We calculated the Debye temperature and maximum zone-centre phonon frequency without LO shift for 8 crystals that contain scandium, using SevenNet-l3i5 in SevenNet, and collected the results in the table that follows.

```
crystal    structure  elastic Debye temperature (K)  max. phonon at Γ, no LO shift (cm⁻¹)
Sr2ScNbO6     P4/mmm                         551.68                                 755.7
ScGaInN3        P3m1                         411.00                                 573.4
ScInO3            Cm                         387.11                                 629.0
ScInO3          P3m1                         326.47                                 555.0
BaSc4Si3      P4/mmm                         320.70                                 268.2
LiScNbS4        P2/m                         317.63                                 354.5
ScTiBi2O6         R3                         282.78                                 556.6
ScAlCdTe4        I-4                         153.45                                 299.2
```

Of all the crystals here, the Debye temperature is highest for Sr2ScNbO6 (551.68 K) and lowest for ScAlCdTe4 (153.45 K). Looking across the table, a higher maximum zone-centre phonon frequency without LO shift tends to come with a higher Debye temperature. An exception is ScTiBi2O6: its maximum zone-centre phonon frequency without LO shift is higher than that of BaSc4Si3 (556.6 cm⁻¹ against 268.2 cm⁻¹), yet its Debye temperature is lower (282.78 K against 320.70 K). These calculations don't tell us whether all of these crystals can actually be made, and some of them exist only on paper.